# Change in volume per atom and distance to the site's neighbours of point defects in crystals that contain bismuth

Listed here are 18 point defects in crystals that contain bismuth, each with its change in volume per atom and distance to the site's neighbours as calculated in UPET at the PET-OMat-S+D3(BJ) level.

\begin{tabular}{lrrrr}
\hline
crystal & crystal structure & defect & change in volume (\%) & mean distance to neighbours (Å) \\
\hline
K3Bi & P6\_3/mmc & Te-doped, cell of 24 atoms & -0.485 & 3.8145 \\
Na3Bi & Fm-3m & Te-doped, cell of 32 atoms & 0.229 & 3.2587 \\
BiTe & P-3m1 & 5.56\% Se & -0.720 & 3.2307 \\
BiSb3Te6 & P1 & Cl-doped, cell of 30 atoms & -1.202 & 3.1920 \\
BiSeI & Pnma & Te-doped, cell of 24 atoms & -1.293 & 3.1183 \\
Bi2Te3 & R-3m & Ge-doped, cell of 35 atoms & -1.195 & 3.0854 \\
BiSe & P-3m1 & Pb-doped, cell of 36 atoms & -0.311 & 3.0370 \\
BiBr3 & C2/m & Pb-doped, cell of 32 atoms & 1.671 & 3.0160 \\
BiSbTe3 & R3m & Si-doped, cell of 35 atoms & -1.332 & 3.0108 \\
Bi2Sb2Te3Se3 & R3m & Br-doped, cell of 40 atoms & 0.094 & 2.9978 \\
Bi2Se3 & R-3m & Ca-doped, cell of 35 atoms & -0.653 & 2.9462 \\
KZnBi & P4/nmm & 12.5\% Ga & 1.147 & 2.9049 \\
BiAsTe2Se & R3m & 25\% P & -1.941 & 2.8359 \\
BiSbTeSe2 & Cm & P-doped, cell of 30 atoms & -2.144 & 2.7320 \\
YAl2BiO6 & R32 & Sr-doped, cell of 40 atoms & 0.837 & 2.4207 \\
Bi2BrClO2 & P4mm & Cd-doped, cell of 24 atoms & -0.258 & 2.3739 \\
LuAl2BiO6 & R3 & Sc-doped, cell of 40 atoms & -1.407 & 2.2009 \\
K2NbBiO6 & Fm-3m & Zr-doped, cell of 40 atoms & -0.302 & 2.1119 \\
\hline
\end{tabular}

Knowing the change in volume per atom of a crystal here does not tell you much about its distance to the site's neighbours, since the two are not related in any obvious way. Splitting the table helps here: the 4 crystals that contain oxygen reach a mean distance to the site's neighbours of 2.2769 Å, and the remaining ones 3.0843 Å.